### A comparison of mean nearest-neighbour distance and electron–phonon coupling constant across crystals of two elements

Calculations with PBEsol in the unnamed code provide the mean nearest-neighbour distance and electron–phonon coupling constant of 9 crystals of two elements, which are set out in the table below.

| crystal | mean nearest-neighbour distance (Å) | electron–phonon coupling λ |
|---|---|---|
| Ta3B2 (P4/mbm) | 2.2312 | 0.2 |
| Hf4O (Pm-3m) | 2.4095 | 0.4 |
| Al3Cu2 (P-3m1) | 2.4562 | 0.2 |
| AlIr (CsCl type) | 2.5886 | 0.1 |
| RhRu5 (P-6m2) | 2.6193 | 0.4 |
| LiPd7 (Fm-3m) | 2.7208 | 0.3 |
| NbW (Cmme) | 2.7334 | 0.3 |
| NbPt3 (P6_3/mmc) | 2.7471 | 0.4 |
| AgAu (P3m1) | 2.8525 | 0.2 |

The largest mean nearest-neighbour distance in the table is found for AgAu, namely 2.8525 Å, and the smallest for Ta3B2, namely 2.2312 Å. For the crystals considered here, knowing the mean nearest-neighbour distance says little about the electron–phonon coupling constant, as no consistent relation between them can be seen.